# Computed Poisson's ratio, volume per atom, transverse speed of sound and shear modulus of crystals that contain palladium

This table covers 10 crystals that contain palladium. Their Poisson's ratio, volume per atom, transverse speed of sound and shear modulus were obtained from calculations with PET-OMat-S in UPET 0.3.1.

| crystal | structure | Poisson's ratio | volume per atom (Å³) | transverse speed of sound (km/s) | shear modulus (GPa) |
|---|---|---|---|---|---|
| MnFeCoPd | Pmmm | 0.3369 | 13.365 | 2.617 | 59 |
| VPdSi2 | Pmc2_1 | 0.3141 | 14.438 | 3.204 | 63 |
| CrPdPt3 | Cm | 0.2791 | 14.985 | 2.195 | 79 |
| PdPt3Si4 | Cc | 0.3333 | 15.262 | 2.394 | 63 |
| NiAg2Pd | Pmmm | 0.3645 | 15.343 | 1.919 | 38 |
| Pd2GePb | Pmn2_1 | 0.3682 | 19.296 | 1.595 | 27 |
| In8CoCuPd2 | P422 | 0.3843 | 20.395 | 1.420 | 17 |
| Zr4NiPd3Sn4 | P-43m | 0.2862 | 21.157 | 2.710 | 58 |
| InAu2PdSb | P3m1 | 0.4367 | 22.389 | 0.975 | 10 |
| PdTe2 | CdI2 type | 0.2874 | 25.355 | 1.858 | 27 |

A higher shear modulus tends to go with a lower Poisson's ratio, although not in every case. Take MnFeCoPd and PdTe2. The shear modulus of MnFeCoPd is higher, 59 GPa against 27 GPa, but its Poisson's ratio, 0.3369, is higher than that of PdTe2, 0.2874.